Crystals of space group R3m that contain carbon, c-axis Drude plasma energy, basal-plane phonon-limited resistivity at 300 K and elastic constant C44

For 12 crystals of space group R3m that contain carbon I calculated the c-axis Drude plasma energy, basal-plane phonon-limited resistivity at 300 K and elastic constant C44 with PBEsol, running the calculations in the unnamed plane-wave code. The table lists the results.

| crystal | c-axis Drude plasma energy (eV) | basal-plane phonon-limited resistivity at 300 K (μΩ cm) | C44 (GPa) |
|---|---|---|---|
| ZrVC | 4.4 | 30.5 | 45 |
| ZrTiVC2 | 3.2 | 22.2 | 32 |
| TaVMoC2 | 6.1 | 35.4 | 144 |
| NbVBC | 4.3 | 36.6 | 209 |
| Nb3CN | 5.3 | 40.5 | 103 |
| NbAlC | 3.4 | 14.6 | 153 |
| V2GaC | 2.1 | 11.4 | 147 |
| HfVMoC2 | 3.7 | 21.7 | 119 |
| TaVWC2 | 6.5 | 40.5 | 163 |
| Ta2AlC | 2.4 | 9.4 | 153 |
| HfVWC2 | 4.2 | 20.5 | 145 |
| V2AlC | 2.2 | 12.0 | 152 |

Knowing the elastic constant C44 of a crystal in this table tells little about its basal-plane phonon-limited resistivity at 300 K.